**Calculated heat capacity at 300 K, extinction coefficient at 193 nm, Grüneisen parameter and elastic constant C33 for crystals that contain aluminium**

Below are 6 crystals that contain aluminium. We calculated their heat capacity at 300 K, extinction coefficient at 193 nm, Grüneisen parameter and elastic constant C33 with PBEsol, using VASP 6.6.1.

| crystal | isobaric heat capacity at 300 K (J/(K·mol of atoms)) | extinction coefficient at 193 nm | Grüneisen parameter at 300 K | C33 (GPa) |
|---|---|---|---|---|
| AlAgSe2 (I-42d) | 23.2 | 2.1 | 0.43 | 73.0 |
| AlAs (wurtzite) | 22.1 | 2.5 | 0.48 | 146.7 |
| AlN (wurtzite) | 15.3 | 1.0 | 0.74 | 355.5 |
| AlCuS2 (I-42d) | 21.7 | 1.8 | 0.84 | 123.2 |
| AlAgO2 (R-3m) | 18.6 | 0.9 | 1.31 | 498.9 |
| AlRu (CsCl type) | 22.9 | 1.0 | 1.83 | 402.5 |

As a rule, a higher extinction coefficient at 193 nm comes with a lower elastic constant C33. There may be exceptions. Compare AlAs (extinction coefficient at 193 nm 2.5, elastic constant C33 146.7 GPa) with AlAgSe2 (extinction coefficient at 193 nm 2.1, elastic constant C33 73.0 GPa). AlAs has the higher extinction coefficient at 193 nm, yet the higher elastic constant C33.